**Films with (010) faces that contain tellurium: mean nearest-neighbour distance, band gap and electron affinity**

The table below lists the mean nearest-neighbour distance, band gap and electron affinity of 10 films with (010) faces that contain tellurium, calculated with PBE in VASP.

```
crystal           crystal structure    film  mean nearest-neighbour distance (Å)  band gap (eV)  electron affinity (eV)
GeSn2Te2Se(010)              P2_1/m   4.3 Å                                2.790            0.8                    3.82
MgZnCd2Te4(010)                  Cm  11.5 Å                                2.736            1.6                    3.81
Zn2Cd3TeSe4(010)                 Cm   6.5 Å                                2.545            1.6                    4.02
Bi3SbTe5Se(010)                  Cm   4.3 Å                                2.799            1.5                    3.50
Zn2Hg3Te4Se(010)                 Cm   9.0 Å                                2.642            0.9                    4.25
Ca4TeCI2(010)                  C2/m   4.2 Å                                2.618            1.0                    2.27
InCuTe2(010)                   C2/m   4.1 Å                                2.520            1.5                    3.73
Zn4CdTeS4(010)                  R3m   6.0 Å                                2.356            1.9                    3.78
Na2Te(010)                     Pnma   9.6 Å                                3.048            1.6                    2.58
Ag2Te(010)                   P2_1/c   4.5 Å                                2.733            0.4                    3.90
```

Of all the crystals here, Na2Te(010) has the largest mean nearest-neighbour distance (3.048 Å), while Zn4CdTeS4(010) has the smallest (2.356 Å). In this table, the mean nearest-neighbour distance and the band gap are not related in any clear way. Although GeSn2Te2Se(010) and Bi3SbTe5Se(010) are close in mean nearest-neighbour distance (2.790 Å against 2.799 Å), their band gaps are well apart, at 0.8 eV and 1.5 eV.